### Data brief: net spin moment per atom, formation energy and volume per atom of crystals that contain caesium

The table lists the net spin moment per atom, formation energy and volume per atom of 20 crystals that contain caesium, calculated with PBE in VASP. The mean atomic mass column followed directly from each formula and was not calculated.

```
crystal      structure  mean atomic mass (u)  net moment per atom (μB)  formation energy (eV/atom)  volume per atom (Å³)
CsRbCoAs2         Cmcm                  85.4                     0.208                       -0.28                 32.38
Cs2RbNi2Au5       Amm2                 145.4                     0.053                       -0.06                 27.10
Cs2MnNiI6        P-3m1                 114.1                     0.300                       -0.92                 40.85
CsCrP2Te7           C2                 103.6                     0.273                       -0.14                 40.21
Cs2CdMoF6        Fm-3m                  58.8                     0.200                       -2.32                 24.76
Cs2LiMoF6        Fm-3m                  48.3                     0.300                       -2.63                 16.90
CsCrS2            R-3m                  62.3                     0.750                       -0.84                 23.31
Cs2MnCuI6        P-3m1                 114.6                     0.400                       -0.91                 40.26
CsIn9Fe2          Cmmm                 106.5                     0.000                        0.01                 25.50
Cs2Zn3CrP4        C222                  63.8                     0.000                       -0.38                 24.47
Cs4Ni6AuPb2       R-3m                 115.0                     0.287                        0.30                 28.00
Cs4NiAu6Ge2       R-3m                 147.5                     0.000                       -0.27                 28.87
Cs4V2Ga7          R-3m                  86.3                     0.489                        0.25                 30.88
Cs2VBiO4            C2                  73.7                     0.250                       -1.58                 25.56
CsNi2Se2        I4/mmm                  81.6                     0.264                       -0.52                 23.45
Cs2MnAs2          Cmcm                  94.1                     0.675                       -0.32                 35.24
Cs3NiPb4          Cmcm                 160.8                     0.000                       -0.09                 41.35
Cs2NiP2           Cmcm                  77.3                     0.000                       -0.47                 30.65
CsNiP3O9            R3                  30.6                     0.143                       -2.02                 16.49
CsNdTi2O6       P4/mmm                  46.9                     0.300                       -2.87                 12.67
```

No clear relation between the net spin moment per atom and the formation energy appeared in this table.

Compared with measurement, PBE volumes are usually a little larger and PBE densities a little lower. Not all of these crystals are necessarily obtainable in practice, and some are purely hypothetical. Calculations of this kind did not settle that question.